## Volume per atom and entropy at 298 K for crystals with the fcc structure, as calculated

For 13 crystals with the fcc structure, the table gives the volume per atom and entropy at 298 K. These are calculated values, obtained with PET-OMAD-S in UPET.

| crystal | volume per atom (Å³) | entropy at 298 K (J/(K·mol of atoms)) |
|---|---|---|
| Ru | 13.371 | 30.3 |
| Al | 16.180 | 26.5 |
| Li | 20.223 | 26.7 |
| Pd | 14.536 | 35.6 |
| Re | 14.606 | 39.1 |
| Tc | 14.080 | 35.8 |
| Fe | 9.859 | 25.0 |
| Sr | 51.972 | 53.7 |
| Mn | 10.367 | 29.8 |
| Ir | 14.034 | 34.3 |
| Pb | 30.056 | 65.2 |
| Au | 16.938 | 48.5 |
| Ca | 40.498 | 41.8 |

On the whole, the entropy at 298 K is higher where the volume per atom is larger, although this is a tendency and not a strict rule. Li and Tc go against the tendency. Although the volume per atom of Li is larger (20.223 Å³ versus 14.080 Å³), its entropy at 298 K is lower than that of Tc (26.7 J/(K·mol of atoms) versus 35.8 J/(K·mol of atoms)).